Table of maximum zone-centre phonon frequency without LO shift and volume per atom for crystals with the half-Heusler structure

The following table gives the maximum zone-centre phonon frequency without LO shift and volume per atom for 10 crystals with the half-Heusler structure. The values are results of WC calculations run in GPAW.

```
crystal,"max. phonon at Γ, no LO shift (cm⁻¹)",volume per atom (Å³)
TiInAu,202,20.41
ScPdAs,235,18.59
HfNiGe,249,16.29
ZrCoAs,257,16.07
ScPdP,264,17.44
TaNiSi,307,14.82
TaPtSi,246,17.65
HfInAu,163,21.82
ZrCoP,302,15.01
YNiBi,186,21.79
```

The largest volume per atom in the table belongs to HfInAu (21.82 Å³), whereas the smallest volume per atom is found for TaNiSi (14.82 Å³). The data suggest an inverse link between volume per atom and maximum zone-centre phonon frequency without LO shift, in the sense that a lower maximum zone-centre phonon frequency without LO shift is mostly found together with a larger volume per atom. A counterexample is provided by ScPdP and HfNiGe. The former has the larger volume per atom, 17.44 Å³ as opposed to 16.29 Å³, but the higher maximum zone-centre phonon frequency without LO shift, 264 cm⁻¹ as opposed to 249 cm⁻¹.